Films with (110) faces and their density of states near the Fermi level and net spin moment per atom

Below you'll find 19 films with (110) faces with their density of states near the Fermi level and net spin moment per atom. These are calculated values. The method was PBEsol, run in GPAW.

```json
[
  {"crystal": "FeW3(110)", "crystal structure": "Fm-3m", "film": "4.4 Å", "DOS within 0.2 eV of the Fermi level (states/eV per atom)": 1.180, "net moment per atom (μB)": 0.3},
  {"crystal": "Mn2CoPd(110)", "crystal structure": "P4/mmm", "film": "6.2 Å", "DOS within 0.2 eV of the Fermi level (states/eV per atom)": 1.002, "net moment per atom (μB)": 2.2},
  {"crystal": "FeCo2NiB2(110)", "crystal structure": "Fmm2", "film": "3.6 Å", "DOS within 0.2 eV of the Fermi level (states/eV per atom)": 0.982, "net moment per atom (μB)": 0.9},
  {"crystal": "MnRh(110)", "crystal structure": "CsCl type", "film": "12.7 Å", "DOS within 0.2 eV of the Fermi level (states/eV per atom)": 0.967, "net moment per atom (μB)": 2.0},
  {"crystal": "V2FeRu(110)", "crystal structure": "P4/mmm", "film": "8.3 Å", "DOS within 0.2 eV of the Fermi level (states/eV per atom)": 1.113, "net moment per atom (μB)": 0.1},
  {"crystal": "VCo2Sn(110)", "crystal structure": "Heusler", "film": "8.4 Å", "DOS within 0.2 eV of the Fermi level (states/eV per atom)": 0.860, "net moment per atom (μB)": 0.2},
  {"crystal": "Fe(110)", "crystal structure": "bcc", "film": "3.9 Å", "DOS within 0.2 eV of the Fermi level (states/eV per atom)": 1.051, "net moment per atom (μB)": 2.6},
  {"crystal": "Mn2AlAu(110)", "crystal structure": "Pmmm", "film": "4.5 Å", "DOS within 0.2 eV of the Fermi level (states/eV per atom)": 0.949, "net moment per atom (μB)": 1.8},
  {"crystal": "TiFeRh2(110)", "crystal structure": "–", "film": "8 Å, Ti at the surface", "DOS within 0.2 eV of the Fermi level (states/eV per atom)": 1.022, "net moment per atom (μB)": 0.9},
  {"crystal": "CrRu2Si(110)", "crystal structure": "Heusler", "film": "8.3 Å", "DOS within 0.2 eV of the Fermi level (states/eV per atom)": 0.945, "net moment per atom (μB)": 0.5},
  {"crystal": "TiFeSb(110)", "crystal structure": "half-Heusler", "film": "10.4 Å", "DOS within 0.2 eV of the Fermi level (states/eV per atom)": 1.037, "net moment per atom (μB)": 0.2},
  {"crystal": "KMnFeAs2(110)", "crystal structure": "Cmme", "film": "4.9 Å", "DOS within 0.2 eV of the Fermi level (states/eV per atom)": 0.660, "net moment per atom (μB)": 0.9},
  {"crystal": "Co3Ni(110)", "crystal structure": "P4/mmm", "film": "5.2 Å", "DOS within 0.2 eV of the Fermi level (states/eV per atom)": 1.457, "net moment per atom (μB)": 1.5},
  {"crystal": "FeCo(110)", "crystal structure": "CsCl type", "film": "6.0 Å", "DOS within 0.2 eV of the Fermi level (states/eV per atom)": 0.791, "net moment per atom (μB)": 2.2},
  {"crystal": "Fe2CoRh(110)", "crystal structure": "P4/mmm", "film": "8.2 Å", "DOS within 0.2 eV of the Fermi level (states/eV per atom)": 0.754, "net moment per atom (μB)": 2.1},
  {"crystal": "CoNiSi2(110)", "crystal structure": "Pmm2", "film": "4.3 Å", "DOS within 0.2 eV of the Fermi level (states/eV per atom)": 0.785, "net moment per atom (μB)": 0.0},
  {"crystal": "MnGa(110)", "crystal structure": "P4/mmm", "film": "9.4 Å", "DOS within 0.2 eV of the Fermi level (states/eV per atom)": 0.708, "net moment per atom (μB)": 1.3},
  {"crystal": "Fe2CoNi(110)", "crystal structure": "P4/mmm", "film": "8.1 Å", "DOS within 0.2 eV of the Fermi level (states/eV per atom)": 0.796, "net moment per atom (μB)": 2.0},
  {"crystal": "FeCoSi(110)", "crystal structure": "–", "film": "8 Å, Fe at the surface", "DOS within 0.2 eV of the Fermi level (states/eV per atom)": 0.915, "net moment per atom (μB)": 1.0}
]
```

Knowing the net spin moment per atom of a crystal here tells you little about its density of states near the Fermi level.